The table below lists the distance to the site's neighbours and change in volume per atom of 8 point defects in crystals that contain niobium. All values were calculated with PET-OMAD-S in UPET 0.3.1.

```
crystal     crystal structure                     defect  mean distance to neighbours (Å)  change in volume (%)
Ta2Nb2AsP3                 Cm                     25% Mo                            2.515                  -1.1
TaNb3C4                  Pmm2  V-doped, cell of 32 atoms                            2.183                  -1.1
NbCr2             cubic Laves  W-doped, cell of 24 atoms                            2.854                  -0.8
NbAl6W                 P4/mmm                   8.33% Zn                            2.760                  -0.5
TiNb3C2N2                P3m1                   5.56% Hf                            2.277                   0.5
TiNbAlC                 P-6m2                   12.5% Sn                            2.974                   0.7
LiNbO3                    R3c                     25% Cu                            2.312                   1.0
TaNb4N5                 P-6m2                      20% C                            2.220                   1.2
```

No clear trend links the change in volume per atom to the distance to the site's neighbours in this table.